Calculations with HSE06 in VASP provided the gap between filled and empty levels and maximum atomic spin moment of 12 point defects in crystals that contain zinc, which are summarized in the table below. These calculations start from structures that had previously been relaxed with PBE.

| crystal | crystal structure | defect | gap between filled and empty levels (eV) | max. spin moment of an atom (μB) |
|---|---|---|---|---|
| ZnRh2O4 | spinel | Rh-on-Zn antisite, cell of 56 atoms | 2.434 | 2.2 |
| ZnSnO3 | C2/m | 16.7% Ga | 0.961 | 0.5 |
| MgZnO2 | R3m | Fe-doped, +3% biaxial strain in the (0001) plane, cell of 28 atoms | 0.743 | 3.6 |
| MgZnF4 | Cmmm | In-doped, cell of 24 atoms | 0.581 | 0.5 |
| Zn2CdS3 | P3m1 | 3.7% As | 0.574 | 0.3 |
| ZnGeN2 | R3m | Ge-on-Zn antisite, cell of 28 atoms | 0.168 | 0.0 |
| HgZnTe2 | P-4m2 | 5% Bi | 0.113 | 0.2 |
| ZnIn2Se4 | I-4 | Zn vacancy, −1% biaxial strain in the (001) plane, cell of 34 atoms | 0.080 | 0.2 |
| ZnGeO3 | R-3 | 25% Ga | 0.000 | 0.2 |
| ZnGa2O4 | spinel | 12.5% N | 0.000 | 0.5 |
| ZnCdTe2 | P-4m2 | Sb-doped, cell of 32 atoms | 0.000 | 0.0 |
| ZnGa2Se4 | I-4 | In-doped, +3% biaxial strain in the (001) plane, cell of 35 atoms | 0.000 | 0.1 |

The gap between filled and empty levels and the maximum atomic spin moment tend to rise together: a larger gap between filled and empty levels usually comes with a larger maximum atomic spin moment. An exception is found in the Ge-on-Zn antisite in ZnGeN2 and ZnGa2O4 with 12.5% N. The gap between filled and empty levels is 0.168 eV for the Ge-on-Zn antisite in ZnGeN2 and 0.000 eV for ZnGa2O4 with 12.5% N, so the Ge-on-Zn antisite in ZnGeN2 has the larger gap between filled and empty levels, while its maximum atomic spin moment, 0.0 μB, is smaller than that of ZnGa2O4 with 12.5% N, 0.5 μB. Crystals that contain oxygen, of which there are 5, show a mean gap between filled and empty levels of 0.828 eV, while the other crystals average 0.217 eV.